### Degree of spin polarisation near the Fermi level, density of states near the Fermi level and maximum atomic spin moment computed for a set of crystals of space group P4/mmm that contain iron

The table lists degree of spin polarisation near the Fermi level, density of states near the Fermi level and maximum atomic spin moment for 7 crystals of space group P4/mmm that contain iron, calculated with PBE in GPAW. The crystal structures used here had been relaxed beforehand with LDA. The mean atomic mass is not a result of the calculations, but follows directly from the chemical formula.

```
crystal,degree of spin polarisation (%),DOS within 0.2 eV of the Fermi level (states/eV per atom),mean atomic mass (u),max. spin moment of an atom (μB)
ScTa2Fe,0.04,0.9,115.7,0.95
HfTa2Fe,0.29,0.8,149.1,0.85
ZrTa2Fe,3.26,0.9,127.2,0.91
MnFeCo6,39.13,1.5,58.0,2.18
Fe5Co3Pt2,47.82,0.7,84.6,2.71
Ta2MnFe,56.38,0.6,118.2,0.92
Fe5Co3Ni2,70.94,1.0,57.3,2.68
```

As a rule, though not without exceptions, the mean atomic mass is lower for crystals whose maximum atomic spin moment is larger. The tendency does not hold for Fe5Co3Pt2 and MnFeCo6. Although the maximum atomic spin moment of Fe5Co3Pt2 is larger (2.71 μB compared with 2.18 μB), its mean atomic mass of 84.6 u is higher than the 58.0 u of MnFeCo6. Of the crystals in the table, 4 contain tantalum. Their mean maximum atomic spin moment is 0.91 μB, against 2.52 μB for the others. In maximum atomic spin moment, the table spans from HfTa2Fe, at 0.85 μB, up to Fe5Co3Pt2, at 2.71 μB.